**Computed defect formation energy and maximum shift of a host atom for a set of point defects in crystals that contain barium**

For 9 point defects in crystals that contain barium, the table reports defect formation energy and maximum shift of a host atom as obtained from calculations with PET-OMat-S+D3(BJ). These calculations were carried out in UPET.

```
crystal     crystal structure                                                                  defect  defect formation energy (eV)  max. shift of a host atom (Å)
Ba2ZnAsN               P2_1/m                                        N interstitial, cell of 31 atoms                           0.6                           0.63
BaZnAsF                P4/nmm                                            Ba vacancy, cell of 31 atoms                           5.6                           0.22
BaZrO3       cubic perovskite                                            Ba vacancy, cell of 39 atoms                           8.6                           0.11
Ba2ZrTiO6               Fm-3m                                            Zr vacancy, cell of 39 atoms                          15.1                           0.13
Ba3ZrSn2O9              P-3m1                                            Sn vacancy, cell of 44 atoms                          10.9                           0.21
BaSi2                  P4_332                                            Si vacancy, cell of 47 atoms                           0.1                           0.58
Ba3Ge4                   Cmmm                                       Ge interstitial, cell of 29 atoms                           1.8                           0.47
Ba2HfTiO6                Amm2                                       Li interstitial, cell of 31 atoms                           0.6                           0.39
BaTiO3                    R3m  Ba vacancy, −1.6% biaxial strain in the (0001) plane, cell of 34 atoms                           8.9                           0.09
```

Of the crystals listed, the Zr vacancy in Ba2ZrTiO6 has the highest defect formation energy, at 15.1 eV. The lowest defect formation energy belongs to the Si vacancy in BaSi2, at 0.1 eV. Where the defect formation energy is higher, the maximum shift of a host atom is usually smaller. The trend does not hold for the Zr vacancy in Ba2ZrTiO6 relative to the Ba vacancy in BaTiO3. The defect formation energy is higher for the Zr vacancy in Ba2ZrTiO6 (15.1 eV) than for the Ba vacancy in BaTiO3 (8.9 eV). The maximum shift of a host atom of the Zr vacancy in Ba2ZrTiO6 (0.13 Å) is nonetheless larger than that of the Ba vacancy in BaTiO3 (0.09 Å). The Sn vacancy in Ba3ZrSn2O9 likewise breaks the pattern relative to the Ba vacancy in BaZrO3. It has the higher defect formation energy of the two, 10.9 eV compared with 8.6 eV. Its maximum shift of a host atom is nonetheless larger, 0.21 Å compared with 0.11 Å. Crystals that contain zirconium number 3 in this table. Their mean defect formation energy is 11.5 eV, compared with 2.9 eV for the others.